# Computed values of minimum direct gaps for crystals that contain silicon

For 10 crystals that contain silicon, the table gives the minimum direct gaps as calculated with PBEsol in SIESTA. The geometries come from an earlier relaxation with r2SCAN. The mean atomic mass requires no calculation of the crystal. It follows from the formula alone.

| crystal | structure | mean atomic mass (u) | minimum direct gap (eV) |
|---|---|---|---|
| CdAg2SiSe4 | I-42m | 84.0 | 0.5 |
| SiGe3 | C2/m | 61.5 | 0.5 |
| SiGe | zinc blende | 50.4 | 1.7 |
| Lu2Si2O7 | Fd-3m | 47.1 | 5.2 |
| CrSi2 | P6_222 | 36.1 | 0.5 |
| LaNbSi2O8 | I-4m2 | 34.7 | 2.3 |
| ScNbSiGeO8 | I-4m2 | 30.5 | 3.2 |
| Y3Si6N11 | P4bm | 29.5 | 2.9 |
| Si3SnO8 | Cmmm | 27.6 | 3.2 |
| SiO2 | Cc | 20.0 | 5.9 |

Averaged over the 5 crystals that contain oxygen, the minimum direct gap is 4.0 eV. Over the remaining crystals it is 1.2 eV. The minimum direct gap and the mean atomic mass mostly move in opposite directions: crystals with a larger minimum direct gap usually show a lower mean atomic mass. The tendency does not hold for Lu2Si2O7 and Y3Si6N11. Although Lu2Si2O7 has a larger minimum direct gap (5.2 eV, compared with 2.9 eV), its mean atomic mass is higher: 47.1 u against 29.5 u.